# Calculated density of states near the Fermi level and Fermi velocity for crystals that contain manganese

The table below lists the density of states near the Fermi level and Fermi velocity of 9 crystals that contain manganese, all calculated with PBE in VASP 6.6.1.

```
crystal,structure,DOS within 0.2 eV of the Fermi level (states/eV per atom),mean Fermi velocity (×10⁵ m/s)
Mn2Ni,I4/mmm,1.413,2.5
MnCoTeSe,P3m1,0.901,2.9
MnGa,CsCl type,0.880,2.9
MnO,rock salt,0.453,3.4
MnS,NiAs type,0.755,3.6
MnFePdPt,Pmmm,1.042,3.1
Mn2CoNi,P2/m,1.490,2.1
MnCoPdPt,Pmmm,1.119,2.9
TiMn2Mo,Heusler,0.360,3.4
```

The Fermi velocity ranges from 2.1 ×10⁵ m/s for Mn2CoNi up to 3.6 ×10⁵ m/s for MnS. There is a general tendency for the density of states near the Fermi level to be lower in crystals whose Fermi velocity is higher, with some exceptions. MnFePdPt and MnGa break the pattern: MnFePdPt has the higher Fermi velocity of the two (3.1 ×10⁵ m/s versus 2.9 ×10⁵ m/s), and still its density of states near the Fermi level (1.042 states/eV per atom) is higher than that of MnGa (0.880 states/eV per atom). Splitting the table helps here: the 3 crystals that contain cobalt reach a mean Fermi velocity of 2.6 ×10⁵ m/s, and the remaining ones 3.1 ×10⁵ m/s.